We calculated the volume per atom and formation energy for 14 crystals that contain molybdenum using r2SCAN+D3(BJ) in VASP, and the results are gathered in the table. Keep in mind that the mean atomic mass is simply worked out from the formula and is not an output of the calculations.

\begin{tabular}{lrrrr}
\hline
crystal & structure & volume per atom (Å³) & formation energy (eV/atom) & mean atomic mass (u) \\
\hline
ReMoP2I2 & Pmc2\_1 & 22.391 & -0.0111 & 99.65 \\
WMoSe4 & P-6m2 & 20.503 & -0.6828 & 99.28 \\
Mo2TeSe3 & P-3m1 & 21.615 & -0.6182 & 92.74 \\
W2Mo2TeSe4S3 & Pm & 20.130 & -0.7344 & 91.60 \\
Re2Mo2SeS7 & P3m1 & 18.019 & -0.6878 & 72.31 \\
WMoS4 & Pmmn & 17.921 & -1.0206 & 68.01 \\
VWMo2S8 & Imm2 & 17.655 & -1.0345 & 56.93 \\
MoN & C2/m & 11.498 & -0.3186 & 54.98 \\
ZrMo3S8 & Imm2 & 18.796 & -1.1134 & 52.96 \\
VMo3S8 & Pm & 17.770 & -0.8922 & 49.61 \\
CdMoTeO6 & P-42\_1m & 13.882 & -1.7065 & 47.99 \\
MoO2 & fluorite & 9.916 & -2.0401 & 42.65 \\
MoO2 & Fd-3m & 11.323 & -1.6889 & 42.65 \\
MoO2 & P-3m1 & 11.521 & -1.7098 & 42.65 \\
\hline
\end{tabular}

The mean atomic mass mostly follows the formation energy. Crystals whose formation energy is higher generally show a higher mean atomic mass. The trend does not hold for MoN compared with W2Mo2TeSe4S3. Although MoN has the higher formation energy, -0.3186 eV/atom against -0.7344 eV/atom, its mean atomic mass of 54.98 u is lower than the 91.60 u of W2Mo2TeSe4S3. A further case is VMo3S8 compared with VWMo2S8: VMo3S8 has a higher formation energy, -0.8922 eV/atom against -1.0345 eV/atom, but a mean atomic mass that is lower, 49.61 u against 56.93 u. Among these crystals, 4 contain oxygen. Their mean formation energy is -1.7863 eV/atom, while the rest have a mean formation energy of -0.7114 eV/atom. At -0.0111 eV/atom, ReMoP2I2 tops the table in formation energy, while MoO2 (fluorite) sits at the bottom with -2.0401 eV/atom.